Here are calculated lattice parameter a, formation energy and density for 10 crystals with the rock-salt structure that contain nitrogen. The calculations were done with MACE-MPA-0 in MACE. I took the mean atomic mass straight from the formula, not from the calculations.

```
crystal,a (Å),formation energy (eV/atom),density (g/cm³),mean atomic mass (u)
ScN,4.52,-1.9638,4.3,29.5
TiN,4.24,-1.7785,5.4,30.9
VN,4.07,-1.0415,6.4,32.5
ZrN,4.61,-1.7436,7.1,52.6
NbN,4.45,-0.9285,8.1,53.5
InN,4.69,0.2531,8.3,64.4
LuN,4.74,-1.9230,11.8,94.5
HfN,4.53,-1.8166,13.7,96.2
TaN,4.45,-0.9039,14.7,97.5
WN,4.40,0.1834,15.5,98.9
```

Ordering the table by density or by mean atomic mass gives the same sequence, with no exceptions. The highest density in the table belongs to WN (15.5 g/cm³), the lowest to ScN (4.3 g/cm³). Down the group, the density rises each time: TiN 5.4 g/cm³, ZrN 7.1 g/cm³, HfN 13.7 g/cm³.